For 8 films with (11-20) faces I have put together the electron affinity, minimum direct gap and ionisation energy below. None of these numbers are measured. They come from PBEsol+D3(BJ) calculations run in VASP. The crystal structures themselves had been relaxed beforehand with a different method, r2SCAN.

```json
[
  {"crystal": "CaBe2As2(11-20)", "crystal structure": "P-3m1", "film": "7.7 Å", "electron affinity (eV)": 2.78, "minimum direct gap (eV)": 1.819, "ionisation energy (eV)": 4.12},
  {"crystal": "CaCd2P2(11-20)", "crystal structure": "P-3m1", "film": "8.6 Å", "electron affinity (eV)": 3.65, "minimum direct gap (eV)": 0.695, "ionisation energy (eV)": 4.35},
  {"crystal": "Al2GaAs3(11-20)", "crystal structure": "P3m1", "film": "4.0 Å", "electron affinity (eV)": 3.74, "minimum direct gap (eV)": 1.914, "ionisation energy (eV)": 5.55},
  {"crystal": "Si2Ge2SnC(11-20)", "crystal structure": "P3m1", "film": "3.8 Å", "electron affinity (eV)": 4.31, "minimum direct gap (eV)": 0.828, "ionisation energy (eV)": 4.94},
  {"crystal": "Zn2BeSe2S(11-20)", "crystal structure": "P3m1", "film": "3.8 Å", "electron affinity (eV)": 3.09, "minimum direct gap (eV)": 3.109, "ionisation energy (eV)": 6.19},
  {"crystal": "AlBN2(11-20)", "crystal structure": "R3m", "film": "4.3 Å", "electron affinity (eV)": 3.78, "minimum direct gap (eV)": 1.037, "ionisation energy (eV)": 4.82},
  {"crystal": "CaSb2O6(11-20)", "crystal structure": "P-31m", "film": "10.6 Å", "electron affinity (eV)": 5.25, "minimum direct gap (eV)": 1.920, "ionisation energy (eV)": 7.17},
  {"crystal": "ZnSe(11-20)", "crystal structure": "wurtzite", "film": "8.1 Å", "electron affinity (eV)": 3.74, "minimum direct gap (eV)": 2.119, "ionisation energy (eV)": 5.86}
]
```

Of the crystals in the table, CaSb2O6(11-20) has the highest ionisation energy (7.17 eV) and CaBe2As2(11-20) the lowest ionisation energy (4.12 eV). As a rough guide, the crystals whose ionisation energy is higher are mostly also the ones whose minimum direct gap is larger. An example that does not fit is Si2Ge2SnC(11-20), whose ionisation energy of 4.94 eV is higher than the 4.12 eV of CaBe2As2(11-20), while its minimum direct gap, at 0.828 eV, is smaller than the 1.819 eV of CaBe2As2(11-20).